### Films with (001) faces and their maximum atomic spin moment, density of states near the Fermi level and work function

So what's in the table: 7 films with (001) faces, with maximum atomic spin moment, density of states near the Fermi level and work function for each, worked out using PBEsol in GPAW 26.7.0. The geometries come from an earlier relaxation with PBE.

\begin{tabular}{lrrrrr}
\hline
crystal & crystal structure & film & max. spin moment of an atom (μB) & DOS within 0.2 eV of the Fermi level (states/eV per atom) & work function (eV) \\
\hline
Sr2CrO4(001) & I4/mmm & 6.4 Å & 1.76 & 0.45 & 2.6 \\
Co(001) & Fd-3m & 4.3 Å & 1.85 & 1.36 & 3.3 \\
Fe3Cu2(001) & – & 9 Å, Cu at the surface & 2.42 & 0.81 & 4.3 \\
Ga2FeCo3As2(001) & – & 9 Å, Fe at the surface & 2.25 & 0.92 & 4.4 \\
Fe(001) & – & 9 Å, Fe at the surface & 2.62 & 0.89 & 4.4 \\
Ti2FeS4(001) & C2/m & 10.5 Å & 2.59 & 0.79 & 4.7 \\
FeNiCuO3(001) & – & 13 Å, Cu at the surface & 3.69 & 0.54 & 4.7 \\
\hline
\end{tabular}

Of all the crystals listed, FeNiCuO3(001) comes out with the largest maximum atomic spin moment, 3.69 μB, while Sr2CrO4(001) has the smallest, 1.76 μB. Roughly speaking, crystals with a larger work function tend to have a larger maximum atomic spin moment too. It doesn't hold for Ga2FeCo3As2(001) compared with Fe3Cu2(001). Its work function is larger (4.4 eV against 4.3 eV), yet its maximum atomic spin moment, at 2.25 μB, is smaller than that of Fe3Cu2(001), at 2.42 μB.